**Crystals of space group C2 and their net spin moments per atom**

This table covers 6 crystals of space group C2. It gives their net spin moments per atom, calculated with r2SCAN+rVV10. The program was the unnamed code. The crystal structures were relaxed beforehand with a different method, rVV10. Mean atomic mass comes from the chemical formula alone, not from the calculations.

\begin{tabular}{lrr}
\hline
crystal & net moment per atom (μB) & mean atomic mass (u) \\
\hline
VMnP2S6 & 0.20 & 36.02 \\
TiVP2Te6 & 0.13 & 92.64 \\
VFeP2S6 & 0.10 & 36.11 \\
VCoP2S6 & 0.00 & 36.42 \\
VCrP2Se8 & 0.42 & 66.39 \\
VNiP2S6 & 0.10 & 36.39 \\
\hline
\end{tabular}

Of all entries, VCrP2Se8 has the largest net spin moment per atom: 0.42 μB. At the other end is VCoP2S6, with 0.00 μB. There is no clear link between the mean atomic mass and the net spin moment per atom in these data. A close mean atomic mass does not imply a close net spin moment per atom. For VMnP2S6 the values are 36.02 u and 0.20 μB. For VCoP2S6 they are 36.42 u and 0.00 μB.

The calculations describe each crystal but not its preparation. Some of these crystals are purely theoretical.